### Work function, surface energy and band gap of films that contain aluminium

Let us work through a set of 13 films that contain aluminium. Their work function, surface energy and band gap were calculated with the unnamed plane-wave code at the r2SCAN level and are listed below.

```json
[
  {"crystal": "TiTaAlC(11-20)", "crystal structure": "P-3m1", "film": "7.7 Å", "work function (eV)": 3.52, "surface energy (J/m²)": 2.798, "band gap (eV)": 0.00},
  {"crystal": "Al3CoRhRu(010)", "crystal structure": "Amm2", "film": "6.2 Å", "work function (eV)": 4.77, "surface energy (J/m²)": 2.463, "band gap (eV)": 0.00},
  {"crystal": "TaAl5Rh4(110)", "crystal structure": "P4/mmm", "film": "6.2 Å", "work function (eV)": 4.65, "surface energy (J/m²)": 2.139, "band gap (eV)": 0.00},
  {"crystal": "TiAlCu2(110)", "crystal structure": "Heusler", "film": "4.2 Å", "work function (eV)": 4.35, "surface energy (J/m²)": 1.919, "band gap (eV)": 0.00},
  {"crystal": "TiAl2(100)", "crystal structure": "Cmmm", "film": "9.8 Å", "work function (eV)": 4.22, "surface energy (J/m²)": 1.886, "band gap (eV)": 0.00},
  {"crystal": "Al2Pt(100)", "crystal structure": "I4/mcm", "film": "9.1 Å", "work function (eV)": 4.39, "surface energy (J/m²)": 1.497, "band gap (eV)": 0.00},
  {"crystal": "Al4CuPt(11-20)", "crystal structure": "R-3m", "film": "8.2 Å", "work function (eV)": 4.52, "surface energy (J/m²)": 1.479, "band gap (eV)": 0.00},
  {"crystal": "AlCu(010)", "crystal structure": "C2/m", "film": "4.0 Å", "work function (eV)": 4.70, "surface energy (J/m²)": 1.406, "band gap (eV)": 0.00},
  {"crystal": "Al2Au(111)", "crystal structure": "antifluorite", "film": "6.9 Å", "work function (eV)": 4.43, "surface energy (J/m²)": 1.194, "band gap (eV)": 0.00},
  {"crystal": "AlWO4(010)", "crystal structure": "P2_1/c", "film": "6.8 Å", "work function (eV)": 4.59, "surface energy (J/m²)": 1.174, "band gap (eV)": 0.00},
  {"crystal": "Zn2Al7(10-10)", "crystal structure": "P-31m", "film": "16.9 Å", "work function (eV)": 4.11, "surface energy (J/m²)": 0.965, "band gap (eV)": 0.00},
  {"crystal": "Al3Ni2Au3(110)", "crystal structure": "P4mm", "film": "9.2 Å", "work function (eV)": 4.71, "surface energy (J/m²)": 0.948, "band gap (eV)": 0.00},
  {"crystal": "MgAl(11-20)", "crystal structure": "R-3m", "film": "9.2 Å", "work function (eV)": 3.55, "surface energy (J/m²)": 0.736, "band gap (eV)": 0.00}
]
```

There is no obvious tendency linking work function and surface energy among these crystals. The 3 crystals that contain titanium have a mean surface energy of 2.201 J/m². For the others, the mean is 1.400 J/m².

TiTaAlC(11-20) and MgAl(11-20) are close in work function (3.52 eV and 3.55 eV) and still differ clearly in surface energy (2.798 J/m² and 0.736 J/m²). The surface energy ranges from 0.736 J/m² for MgAl(11-20) up to 2.798 J/m² for TiTaAlC(11-20).